### Computed mean nearest-neighbour distance and formation energy of crystals of space group Imm2 that contain carbon

For 8 crystals of space group Imm2 that contain carbon, the mean nearest-neighbour distance and formation energy given here were computed with PET-OMAD-S, using UPET 0.3.1. Unlike the other columns, the mean atomic mass comes from the formula alone and not from the calculations.

| crystal | mean nearest-neighbour distance (Å) | mean atomic mass (u) | formation energy (eV/atom) |
|---|---|---|---|
| SiC2 | 1.68 | 17 | 0.17 |
| LiAgB2C2 | 1.87 | 27 | 0.04 |
| Si3C2 | 1.94 | 22 | 0.27 |
| Si5C | 2.06 | 25 | 0.10 |
| Si4Ge3SnC2 | 2.09 | 47 | 0.26 |
| Nb5V2C3N4 | 2.12 | 47 | -0.91 |
| WMoC2 | 2.18 | 76 | -0.23 |
| Zr2HfCN2 | 2.27 | 67 | -1.69 |

No crystal here exceeds Si3C2 in formation energy, and none falls below Zr2HfCN2, whose value of -1.69 eV/atom compares with 0.27 eV/atom for Si3C2. Crystals with a higher mean atomic mass tend to have a lower formation energy, though the trend is not strict. Not every pair follows it, however. For Si4Ge3SnC2 the mean atomic mass is 47 u and for Si5C it is 25 u, so Si4Ge3SnC2 has the higher mean atomic mass, but its formation energy of 0.26 eV/atom is higher than the 0.10 eV/atom found for Si5C. Separating out the 4 crystals that contain silicon gives a mean formation energy of 0.20 eV/atom for that group and -0.70 eV/atom for the remainder.